Using GPAW with PBE, the maximum gap near the Fermi level and defect formation energy were calculated for 13 point defects in crystals that contain sodium. The table shows the results.

```
crystal     crystal structure                                                                        defect  max. gap near the Fermi level (eV)  defect formation energy (eV)
Na5Ag3O4               I4/mmm                             Na-on-Ag antisite (site 1 of 2), cell of 24 atoms                                0.49                        -1.274
Na2LiGaAs2               Cmce                             Li-on-Na antisite (site 2 of 2), cell of 24 atoms                                0.68                         0.062
NaLiS2                   P3m1                              S-on-Li antisite (site 2 of 4), cell of 48 atoms                                0.69                         3.711
NaBiS2                   R-3m                                            S-on-Bi antisite, cell of 28 atoms                                0.76                         2.745
NaS2                    I-42d                                     S vacancy (2-fold site), cell of 23 atoms                                1.39                        -0.473
Na2PtO2                  Immm  Na-on-Pt antisite, −1.2% biaxial strain in the (001) plane, cell of 35 atoms                                1.66                        -0.777
NaLuS2                   R-3m                                                   S vacancy, cell of 27 atoms                                1.77                         4.618
Na2SeO4                  Fddd                                                  Se vacancy, cell of 27 atoms                                1.86                        10.580
KNaLi2Se2                P4mm                                            Na-on-K antisite, cell of 24 atoms                                2.11                         0.142
NaScO2                   R-3m                                                   O vacancy, cell of 27 atoms                                2.83                         6.577
Na3ZrF8                  Cmcm                                    Na vacancy (site 2 of 2), cell of 23 atoms                                3.35                         5.667
NaBr                     R-3m    Na interstitial, +1.5% biaxial strain in the (111) plane, cell of 33 atoms                                3.89                         5.169
Cs2NaYF6                Fm-3m                                                  Cs vacancy, cell of 29 atoms                                6.94                         6.423
```

On the whole, the defect formation energy is higher where the maximum gap near the Fermi level is larger. Against this tendency, the Na interstitial in NaBr has a larger maximum gap near the Fermi level than the Se vacancy in Na2SeO4 (3.89 eV against 1.86 eV) and still a lower defect formation energy (5.169 eV against 10.580 eV). The Cs vacancy in Cs2NaYF6 has the largest maximum gap near the Fermi level in the table, 6.94 eV, and the Na-on-Ag antisite in Na5Ag3O4 the smallest, 0.49 eV. Here the defects are treated as neutral, with their energies given for exchange of atoms with the pure elements.